## Crystals of four elements: effective electron mass, effective hole mass and formation energy

This table covers 10 crystals of four elements. Its columns hold the effective electron mass, effective hole mass and formation energy, which we obtain from PBEsol calculations in CP2K 2026.2. The column of mean atomic mass needs no calculation. We read it off the formula. These calculations do not show which of the crystals can actually be made, and some are known only on paper.

| crystal | structure | electron mass (mₑ) | hole mass (mₑ) | formation energy (eV/atom) | mean atomic mass (u) |
|---|---|---|---|---|---|
| K4HfCO6 | Imm2 | 0.6 | 6.04 | −2.0669 | 37 |
| KLaTi2O6 | Fm-3m | 0.5 | 1.17 | −3.0879 | 37 |
| LaYAl2O6 | R32 | 2.0 | 0.97 | −3.3512 | 38 |
| BaSr2Ti3O9 | P3m1 | 0.7 | 1.13 | −3.2405 | 40 |
| HfSi2SnO8 | Pmmm | 0.4 | 1.52 | −2.5200 | 40 |
| Ba2SrTi3O9 | Amm2 | 0.6 | 1.11 | −3.2381 | 43 |
| YSc2In2N5 | R3m | 0.5 | 0.50 | −1.1560 | 48 |
| ScGaIn2N4 | R-3m | 0.3 | 0.43 | −0.4657 | 50 |
| NaPdPSe4 | I4/mcm | 0.4 | 1.02 | −0.3816 | 68 |
| Pt2Sn2SeS7 | Cm | 0.4 | 0.67 | −0.4415 | 78 |

The effective electron mass is largest for LaYAl2O6 and smallest for ScGaIn2N4: 2.0 mₑ against 0.3 mₑ. Crystals with a larger effective electron mass mostly have a lower formation energy. Compare K4HfCO6 and KLaTi2O6. The effective electron mass of K4HfCO6 is larger, 0.6 mₑ against 0.5 mₑ, but its formation energy is higher: −2.0669 eV/atom against −3.0879 eV/atom. The trend fails for YSc2In2N5 and HfSi2SnO8 too. Here YSc2In2N5 carries the larger effective electron mass (0.5 mₑ against 0.4 mₑ), while the formation energy of YSc2In2N5, −1.1560 eV/atom, is higher than the −2.5200 eV/atom of HfSi2SnO8.